We calculated the degree of spin polarisation near the Fermi level and mean nearest-neighbour distance for 13 crystals that contain silicon and collected the results in the table below. The method was PBE, and the program was VASP.

| crystal | structure | degree of spin polarisation (%) | mean nearest-neighbour distance (Å) |
|---|---|---|---|
| Hf2CoPt3Si4 | P-4m2 | 1 | 2.459 |
| Hf2CoPt3Si4 | C222 | 14 | 2.445 |
| Mn2FeSi | Heusler | 21 | 2.424 |
| Ti3V3Si2Ge | P-62m | 46 | 2.538 |
| MnNi2Si | Heusler | 29 | 2.466 |
| Co2Ni2SiGe | P3m1 | 16 | 2.346 |
| VSi4SnC4 | Imm2 | 27 | 2.007 |
| TiSiSnC | P3m1 | 10 | 2.105 |
| Ti3Co3SiGe2 | P-62m | 10 | 2.448 |
| FeSi | rock salt | 62 | 2.355 |
| Ru2Si | P6_3/mmc | 14 | 2.496 |
| CrSi | P2_13 | 10 | 2.310 |
| Ti2Co2SiGe | P-6m2 | 51 | 2.490 |

Sorting the crystals by degree of spin polarisation near the Fermi level did not put the mean nearest-neighbour distance in any clear order. The degree of spin polarisation near the Fermi level was highest for FeSi at 62 % and lowest for Hf2CoPt3Si4 (P-4m2) at 1 %.

We should add that not every crystal in this list is known to be makeable. Calculations like ours do not show this, and some of the crystals exist only on paper.